Effective electron mass, mean nearest-neighbour distance and band gap of crystals that contain zinc

Here are the effective electron mass, mean nearest-neighbour distance and band gap I got for 14 crystals that contain zinc. All values were calculated in VASP with PBEsol.

| crystal | electron mass (mₑ) | mean nearest-neighbour distance (Å) | band gap (eV) |
|---|---|---|---|
| MgZn2Cd3Te6 (P3m1) | 0.080 | 2.725 | 0.83 |
| ZnCd4Te4Se (R3m) | 0.053 | 2.704 | 0.39 |
| MgZn5Te6 (P3m1) | 0.093 | 2.639 | 1.25 |
| CaZnTeSe (P3m1) | 0.127 | 2.585 | 1.43 |
| MgZnCdTeSe2 (Cmc2_1) | 0.111 | 2.547 | 1.07 |
| HfZnCu2Se4 (I-4) | 0.522 | 2.421 | 1.02 |
| Zn5CdSe2S4 (P3m1) | 0.132 | 2.350 | 1.33 |
| Zn2BeSeS2 (Imm2) | 0.196 | 2.193 | 2.55 |
| Zn2Ag4Si2S7O (P1) | 0.209 | 2.150 | 1.58 |
| Y4ZnN4O (P-43m) | 0.400 | 2.045 | 0.33 |
| MgSc3ZnAlO8 (R3m) | 0.412 | 1.985 | 3.77 |
| MgZn4O5 (Imm2) | 0.184 | 1.970 | 0.99 |
| MgZn4O5 (Cm) | 0.182 | 1.969 | 1.04 |
| ZnGe2O5 (Cmcm) | 0.239 | 1.868 | 1.40 |

In terms of effective electron mass, HfZnCu2Se4 was at the top with 0.522 mₑ and ZnCd4Te4Se at the bottom with 0.053 mₑ. There was a general tendency for a larger mean nearest-neighbour distance to go with a smaller effective electron mass. One exception was HfZnCu2Se4: its mean nearest-neighbour distance was larger than that of MgZn4O5 (Cm) (2.421 Å against 1.969 Å), yet its effective electron mass was larger (0.522 mₑ against 0.182 mₑ). A close pair in mean nearest-neighbour distance was MgSc3ZnAlO8 and MgZn4O5 (Imm2), at 1.985 Å and 1.970 Å. Their effective electron mass was not close at all: 0.412 mₑ and 0.184 mₑ. PBEsol usually gives band gaps below those found in measurements.